Point defects in crystals that contain tin: change in volume per atom, distance to the site's neighbours and maximum gap near the Fermi level

This section reports the change in volume per atom, distance to the site's neighbours and maximum gap near the Fermi level of 12 point defects in crystals that contain tin. The values were computed at the r2SCAN level using the unnamed plane-wave code.

```
crystal     crystal structure                      defect  change in volume (%)  mean distance to neighbours (Å)  max. gap near the Fermi level (eV)
SiSn                      R3m   B-doped, cell of 30 atoms                  -2.7                            2.321                                0.66
ZrPdSn           half-Heusler   P-doped, cell of 24 atoms                  -1.8                            2.651                                0.57
Si3Ge4Sn                P-43m  Al-doped, cell of 32 atoms                  -1.2                            2.440                                0.56
Ca2SnO4                  Pbam  Au-doped, cell of 28 atoms                   0.2                            2.155                                0.64
SiSn6O8                 F-43m  Pb-doped, cell of 30 atoms                   0.6                            2.226                                1.62
GeSn3O8                  C2/m  Sb-doped, cell of 48 atoms                   1.0                            2.011                                1.49
Ba2ZrSnO6               Fm-3m  Sb-doped, cell of 40 atoms                   1.1                            2.113                                2.52
SiGeSnN4               P2_1/m  Sb-doped, cell of 28 atoms                   1.1                            2.048                                1.69
GeSn4Te5                   I4  Pb-doped, cell of 40 atoms                   1.2                            3.193                                0.64
Cu2ZnSnSe4              I-42m  Mg-doped, cell of 32 atoms                   2.4                            2.561                                0.38
SrSnO3                   Imma                     2.78% P                   2.5                            2.393                                0.97
CdSnO3                   Pnma                      25% Bi                   4.2                            2.199                                1.06
```

The maximum gap near the Fermi level ranges from 0.38 eV for Mg-doped Cu2ZnSnSe4 to 2.52 eV for Sb-doped Ba2ZrSnO6. The maximum gap near the Fermi level and the distance to the site's neighbours tend to move in opposite directions. Pb-doped GeSn4Te5 and Al-doped Si3Ge4Sn run against this tendency. Pb-doped GeSn4Te5 has the larger maximum gap near the Fermi level (0.64 eV against 0.56 eV), yet its distance to the site's neighbours is larger (3.193 Å against 2.440 Å). The mean maximum gap near the Fermi level is 1.38 eV for the 6 crystals that contain oxygen. It is 0.75 eV for all other crystals in the table.